Table: maximum shift of a host atom and maximum gap near the Fermi level of point defects in crystals that contain gallium

The table lists maximum shift of a host atom and maximum gap near the Fermi level for 8 point defects in crystals that contain gallium. All values were calculated with PBE in VASP.

| crystal | crystal structure | defect | max. shift of a host atom (Å) | max. gap near the Fermi level (eV) |
|---|---|---|---|---|
| AlGaIn2O6 | P-6m2 | In interstitial, cell of 31 atoms | 2.3 | 1.2 |
| AlGa2N3 | I-4m2 | O interstitial, cell of 31 atoms | 0.6 | 2.1 |
| Al4GaP5 | I-4 | P vacancy (next to 4 Al), cell of 29 atoms | 0.3 | 0.9 |
| Al3Ga2In3N8 | P3m1 | Al-on-In antisite (site 1 of 3), cell of 48 atoms | 0.3 | 0.5 |
| Sc6GaIn2N9 | P-31m | N vacancy (site 2 of 3), cell of 35 atoms | 0.1 | 0.5 |
| AlGaIn2N4 | Pm | Ga-on-Al antisite, cell of 32 atoms | 0.1 | 0.5 |
| GaAlN2 | C222 | Ga-on-Al antisite, −0.5% biaxial strain in the (110) plane, cell of 32 atoms | 0.1 | 2.6 |
| BaLiGaF6 | P312 | H interstitial, cell of 28 atoms | 0.0 | 3.4 |

Maximum gap near the Fermi level does not tell us much about maximum shift of a host atom here. There is no clear pattern.